# A table of films with (110) faces with their electron affinity, ionisation energy and minimum direct gap

The table below lists the electron affinity, ionisation energy and minimum direct gap of 8 films with (110) faces, all calculated with HSE06 in VASP. Keep in mind that the geometries come from an earlier relaxation with PBEsol.

| crystal | crystal structure | film | electron affinity (eV) | ionisation energy (eV) | minimum direct gap (eV) |
|---|---|---|---|---|---|
| NaBr(110) | rock salt | 6.3 Å | 2.027 | 6.6 | 4.583 |
| GeSn(110) | zinc blende | 8.7 Å, H-capped | 3.440 | 4.8 | 1.574 |
| ScPdSb(110) | half-Heusler | 4.4 Å | 3.252 | 4.1 | 0.874 |
| GaCuSe2(110) | I-42d | 3.9 Å | 3.357 | 6.2 | 2.849 |
| CsF(110) | rock salt | 4.3 Å | 0.863 | 6.6 | 5.783 |
| HgSe(110) | zinc blende | 8.8 Å | 4.486 | 5.8 | 1.279 |
| CsI(110) | CsCl type | 6.4 Å | 1.273 | 5.7 | 4.412 |
| GaCuTe2(110) | – | 8 Å, Te at the surface | 3.665 | 5.3 | 1.911 |

Comparing the columns, crystals with a larger minimum direct gap mostly have a smaller electron affinity. A departure from this is found for GaCuTe2(110) and ScPdSb(110). Although the minimum direct gap of GaCuTe2(110) is larger (1.911 eV versus 0.874 eV), its electron affinity is larger (3.665 eV versus 3.252 eV). The electron affinity ranges from 0.863 eV for CsF(110) up to 4.486 eV for HgSe(110).